**Crystals that contain thallium: volume per atom and density**

This page collects calculated volume per atom and density for 14 crystals that contain thallium. The calculations used SevenNet-l3i5 as implemented in SevenNet. Only the mean atomic mass is not a calculated value. It is derived from the formula.

| crystal | structure | volume per atom (Å³) | mean atomic mass (u) | density (g/cm³) |
|---|---|---|---|---|
| AlTlSiO4 | P6_3 | 15.65 | 46.21 | 4.903 |
| TlBiSeO | P4/mmm | 23.62 | 127.08 | 8.935 |
| CeTl3F6 | Fm-3m | 23.72 | 86.72 | 6.071 |
| TlSbTe2 | R-3m | 34.76 | 145.34 | 6.942 |
| Tl3SeO4F | I4/mcm | 19.89 | 86.12 | 7.189 |
| AlTlSb2 | P-4m2 | 34.26 | 118.72 | 5.754 |
| ErTl3 | Cu3Au type | 27.00 | 195.10 | 12.000 |
| NaTl | Fd-3m | 28.33 | 113.69 | 6.664 |
| Tl3Se3N | R3m | 27.24 | 123.44 | 7.526 |
| TlPt2S3 | P-3m1 | 23.17 | 115.12 | 8.249 |
| Ti3TlN | Pm-3m | 14.96 | 72.40 | 8.037 |
| InTlSe2 | I4/mcm | 29.92 | 119.29 | 6.621 |
| LiTlRu2 | I4/mmm | 15.66 | 103.36 | 10.961 |
| LiTlPd2 | I4/mmm | 16.70 | 106.04 | 10.544 |

Across the table the volume per atom ranges from 14.96 Å³ for Ti3TlN to 34.76 Å³ for TlSbTe2. The mean atomic mass mostly follows the volume per atom. A crystal whose volume per atom is larger usually also has a higher mean atomic mass. AlTlSb2 goes against this tendency. Its volume per atom is larger than that of ErTl3 (34.26 Å³ against 27.00 Å³), yet its mean atomic mass is lower (118.72 u against 195.10 u). Close in volume per atom (27.00 Å³ against 27.24 Å³), ErTl3 and Tl3Se3N still differ clearly in mean atomic mass (195.10 u against 123.44 u).

Calculations of this kind do not show whether all of these crystals can be made. Some exist only on paper.